Nitrogen vacancies: outward shift of the neighbours, maximum shift of a host atom and density of states near the Fermi level

The table below lists the outward shift of the neighbours, maximum shift of a host atom and density of states near the Fermi level of 8 nitrogen vacancies, all calculated with PBE in Quantum ESPRESSO.

| crystal | crystal structure | defect | mean outward shift of neighbours (Å) | max. shift of a host atom (Å) | DOS within 0.4 eV of the Fermi level (states/eV per atom) |
|---|---|---|---|---|---|
| ZrTiVN3 | P3m1 | N vacancy (next to 3 V and 3 Zr), cell of 23 atoms | 0.06 | 0.11 | 0.501 |
| ZrHf2CN2 | I4/mmm | N vacancy, cell of 29 atoms | 0.06 | 0.09 | 0.246 |
| Ta2Mo2CN3 | P3m1 | N vacancy (site 2 of 3), cell of 31 atoms | 0.04 | 0.08 | 0.393 |
| TaNbN2 | P31m | N vacancy (next to 3 Nb and 2 Ta), cell of 35 atoms | −0.01 | 0.08 | 0.212 |
| Ti2N | P4_2/mnm | N vacancy, cell of 23 atoms | 0.03 | 0.06 | 0.637 |
| ZrHf3N4 | I4/mmm | N vacancy (next to 4 Hf and 2 Zr), cell of 31 atoms | 0.02 | 0.04 | 0.321 |
| Nb4CN3 | Cm | N vacancy (site 3 of 3), cell of 23 atoms | 0.03 | 0.04 | 0.354 |
| NbN | WC type | N vacancy, cell of 35 atoms | 0.01 | 0.02 | 0.235 |

- The N vacancy in ZrTiVN3 has the largest maximum shift of a host atom in the table, at 0.11 Å. The smallest maximum shift of a host atom belongs to the N vacancy in NbN, at 0.02 Å.
- The outward shift of the neighbours and the maximum shift of a host atom mostly move together in this table, with a larger outward shift of the neighbours usually meaning a larger maximum shift of a host atom.
- The tendency does not hold for the N vacancy in Nb4CN3 and the N vacancy in TaNbN2. Although the N vacancy in Nb4CN3 has a larger outward shift of the neighbours (0.03 Å against −0.01 Å), its maximum shift of a host atom (0.04 Å) is smaller than that of the N vacancy in TaNbN2 (0.08 Å).
- If you separate out the 3 crystals that contain niobium, their mean maximum shift of a host atom is 0.05 Å, compared with 0.08 Å for the rest.